Calculated lattice parameter c and density of crystals with the wurtzite structure that contain sulfur

For 6 crystals with the wurtzite structure that contain sulfur, the lattice parameter c and density were calculated in VASP at the HSE06 level and are listed in the table.

| crystal | c (Å) | density (g/cm³) |
|---|---|---|
| ZrS | 8.02 | 4.78 |
| HgS | 6.84 | 7.40 |
| CdS | 6.78 | 4.69 |
| MnS | 6.49 | 3.14 |
| MgS | 6.45 | 2.07 |
| ZnS | 6.28 | 4.05 |

Of all entries, HgS reaches the highest density with 7.40 g/cm³, while MgS stays at 2.07 g/cm³, the lowest value listed. Crystals with a larger lattice parameter c mostly have a higher density as well. ZrS goes against this tendency. Its lattice parameter c is larger than that of HgS (8.02 Å against 6.84 Å), yet its density is lower (4.78 g/cm³ against 7.40 g/cm³). Down the group, the density grows steadily (ZnS 4.05 g/cm³, CdS 4.69 g/cm³, HgS 7.40 g/cm³).